Table of density of states near the Fermi level, maximum atomic orbital moment and maximum atomic spin moment for crystals of space group I4/mmm

For 8 crystals of space group I4/mmm, the density of states near the Fermi level, maximum atomic orbital moment and maximum atomic spin moment were calculated with PBEsol+SOC using VASP, and the results are collected in the table below. Before these calculations, all structures had been relaxed with r2SCAN. Note on the mean atomic mass: it follows from the composition and is not an output of the calculations.

| crystal | DOS within 0.2 eV of the Fermi level (states/eV per atom) | max. orbital moment of an atom (μB) | max. spin moment of an atom (μB) | mean atomic mass (u) |
|---|---|---|---|---|
| LiNi8 | 1.57 | 0.047 | 0.56 | 53 |
| Fe2NiPt5 | 1.06 | 0.076 | 3.14 | 143 |
| VCu8 | 0.71 | 0.019 | 1.84 | 62 |
| Ba2Fe2Se2Br2O | 0.53 | 0.073 | 3.42 | 80 |
| Sc2Zn4FeGe2 | 0.45 | 0.069 | 2.20 | 61 |
| Ba2Fe2Se2OF2 | 0.35 | 0.069 | 3.44 | 66 |
| VPb2O4 | 0.31 | 0.009 | 0.93 | 76 |
| Ca2VO4 | 0.30 | 0.022 | 0.70 | 28 |

There is a broad tendency for a higher mean atomic mass to go with a larger maximum atomic spin moment. The tendency does not hold for Fe2NiPt5 and Ba2Fe2Se2OF2. The mean atomic mass is 143 u for Fe2NiPt5 and 66 u for Ba2Fe2Se2OF2, while the maximum atomic spin moment is 3.14 μB and 3.44 μB respectively, so the maximum atomic spin moment of Fe2NiPt5 is smaller. The maximum atomic spin moment ranges from 0.56 μB for LiNi8 to 3.44 μB for Ba2Fe2Se2OF2.